**Results for point defects in crystals that contain tin, substitution energy, change in volume per atom and distance to the site's neighbours**

Below are substitution energy, change in volume per atom and distance to the site's neighbours for 8 point defects in crystals that contain tin. Every value comes from PBE calculations done in VASP.

```
crystal,crystal structure,defect,substitution energy (eV),change in volume (%),mean distance to neighbours (Å)
TiGe2SnO6,R3m,"Nb-doped, cell of 40 atoms",1.240,1.85,2.0290
CdSn5O6,Pmm2,"Bi-doped, cell of 24 atoms",0.824,-1.97,2.2499
Li2ZnSnSe4,I-4,"Fe-doped, cell of 32 atoms",1.278,-0.06,2.4248
SnSe2,I4_1/amd,"Al-doped, cell of 24 atoms",-0.365,-2.96,2.6107
LaNi2SiSn,I4mm,"In-doped, cell of 25 atoms",0.502,2.77,2.7442
Si2Ge3Sn,I-4m2,"Bi-doped, cell of 30 atoms",0.917,1.67,2.7541
Cu2SnBi,P-6m2,"In-doped, cell of 32 atoms",0.102,-0.11,2.8097
Rb4Au7Sn2,R-3m,"Ba-doped, cell of 26 atoms",-0.570,-0.54,3.9060
```

Looking down the substitution energy column, the values run from −0.570 eV for Ba-doped Rb4Au7Sn2 to 1.278 eV for Fe-doped Li2ZnSnSe4. On the whole, substitution energy and distance to the site's neighbours move in opposite directions. Where the substitution energy is higher, the distance to the site's neighbours is mostly smaller. Not every pair follows the tendency. The substitution energy of Bi-doped Si2Ge3Sn is higher than that of Al-doped SnSe2 (0.917 eV versus −0.365 eV), while its distance to the site's neighbours of 2.7541 Å is larger than the 2.6107 Å of Al-doped SnSe2. For the defect energies, atoms are exchanged with the pure elements and the defects are neutral.